### Band gaps of crystals that contain oxygen

The table below gives the calculated band gaps of 8 crystals that contain oxygen, obtained with PBE in Quantum ESPRESSO 7.5. Note on the columns: the mean atomic mass is taken from the formula, not calculated. Bear in mind that some of these crystals exist only on paper, and calculations of this kind do not tell us which can be made.

| crystal | band gap (eV) | mean atomic mass (u) |
|---|---|---|
| LiTi2GaO6 (P4/mmm) | 0.0 | 26.84 |
| VWO4 (Pc) | 0.0 | 49.80 |
| W2MoO9 (P-3m1) | 0.4 | 50.64 |
| LiMnO2 (Pmmn) | 1.3 | 23.47 |
| SrLi2Nb2O7 (I4/mmm) | 1.6 | 33.28 |
| ScGa3O6 (Cm) | 2.5 | 35.01 |
| BaTiSnPbO6 (P4_2/mmc) | 2.7 | 60.71 |
| Mg4ZnO5 (Immm) | 3.1 | 24.26 |

The mean atomic mass and the band gap do not appear to be related here in any clear way.